The table lists the density of states near the Fermi level and distance to the site's neighbours of 10 point defects in crystals that contain niobium. All values were calculated with r2SCAN in the unnamed code.

```
crystal	crystal structure	defect	DOS within 0.4 eV of the Fermi level (states/eV per atom)	mean distance to neighbours (Å)
TiNb2MoSi8	C222	In-doped, cell of 24 atoms	0.35	2.898
NbAl3	I4/mmm	Cd-doped, cell of 36 atoms	0.21	2.858
Nb3Ru	P4/mmm	Ti-doped, cell of 32 atoms	0.61	2.790
NbS2	–	Te-doped, sheet, cell of 36 atoms	0.27	2.763
Nb3S4	P6_3/m	Ti-doped, cell of 28 atoms	0.38	2.648
Ta3Nb2N5	Amm2	10% S	0.13	2.346
NbS	NiAs type	N-doped, cell of 36 atoms	0.60	2.293
Nb6AlSiC4	P-6m2	B-doped, cell of 48 atoms	0.35	2.247
Ba2ZrNbO6	P4/mmm	F-doped, cell of 40 atoms	0.23	2.220
NbO	Pm-3m	4.17% W	0.41	2.078
```

Among these crystals, the distance to the site's neighbours of In-doped TiNb2MoSi8 is largest, at 2.898 Å. The distance to the site's neighbours of NbO with 4.17% W is smallest, at 2.078 Å. The distance to the site's neighbours does not follow the density of states near the Fermi level in any clear way in these data.